Calculated mean nearest-neighbour distance, transverse speed of sound and shear modulus for crystals of space group I-4m2

We calculate the mean nearest-neighbour distance, transverse speed of sound and shear modulus of 16 crystals of space group I-4m2 with MACE-MPA-0, using MACE 0.3.16, and collect the results below.

| crystal | mean nearest-neighbour distance (Å) | transverse speed of sound (km/s) | shear modulus (GPa) |
|---|---|---|---|
| HfTiSiGeO8 | 1.757 | 3.49 | 70 |
| NaAlH4 | 1.773 | 2.54 | 8 |
| YTaSiGeO8 | 1.790 | 3.47 | 70 |
| TaAlO4 | 1.952 | 3.37 | 72 |
| AlIn2N3 | 2.054 | 3.21 | 61 |
| ZrHfSi2S8 | 2.213 | 2.75 | 28 |
| AlGa2P3 | 2.381 | 3.51 | 42 |
| Zn3Te2S | 2.552 | 2.05 | 21 |
| In2CuAsSe2 | 2.557 | 1.90 | 20 |
| In2CuBiSe2 | 2.627 | 1.54 | 15 |
| Cd5TeSe2S2 | 2.662 | 1.65 | 14 |
| ThGaSi | 2.667 | 2.63 | 59 |
| Mg3Te2S | 2.668 | 2.12 | 15 |
| MnCdTeSe | 2.673 | 1.59 | 12 |
| In5SbAs4 | 2.707 | 1.90 | 19 |
| AlIn2Sb3 | 2.777 | 1.94 | 19 |

The mean nearest-neighbour distance ranges from 1.757 Å for HfTiSiGeO8 up to 2.777 Å for AlIn2Sb3. In general, where the mean nearest-neighbour distance is larger, the transverse speed of sound is lower.

The trend fails for AlGa2P3 against NaAlH4: AlGa2P3 leads in mean nearest-neighbour distance (2.381 Å against 1.773 Å), but its transverse speed of sound is higher (3.51 km/s against 2.54 km/s). We see a further exception in AlIn2Sb3 versus In2CuBiSe2. The mean nearest-neighbour distance of AlIn2Sb3 is larger (2.777 Å against 2.627 Å for In2CuBiSe2), and still the transverse speed of sound of AlIn2Sb3 is higher, at 1.94 km/s against 1.54 km/s.

The calculations say nothing about whether each of these crystals can be made. Some of them exist only on paper.